The change in volume per atom and substitution energy in this table come from MACE-MPA-0 calculations in MACE and cover 7 point defects in crystals that contain gallium.

| crystal | crystal structure | defect | change in volume (%) | substitution energy (eV) |
|---|---|---|---|---|
| GaB2N3 | Imm2 | S-doped, cell of 30 atoms | 5.13 | 3.1 |
| Ga5InN6 | P3m1 | C-doped, cell of 36 atoms | 0.53 | 2.6 |
| AlGa2InO6 | R3 | Cd-doped, cell of 40 atoms | 0.32 | 1.9 |
| Ga2CuSiN4 | P-6m2 | B-doped, cell of 32 atoms | -0.19 | 3.3 |
| Ga2SbAs | P3m1 | Zn-doped, cell of 36 atoms | -0.34 | 0.1 |
| Ga3Sn | Cm | Zn-doped, cell of 32 atoms | -0.43 | 0.0 |
| GaBO3 | R-3c | Ge-doped, cell of 40 atoms | -0.50 | 1.2 |

Crystals with a larger change in volume per atom mostly have a higher substitution energy as well, though not in every case. One exception is C-doped Ga5InN6: its change in volume per atom is larger than that of B-doped Ga2CuSiN4 (0.53 % against -0.19 %), yet its substitution energy is lower (2.6 eV against 3.3 eV). For the crystals that contain nitrogen, 3 in all, the substitution energy averages 3.0 eV. For the remaining ones it averages 0.8 eV. I treat the defects as neutral, with energies given for atoms exchanged with the pure elements.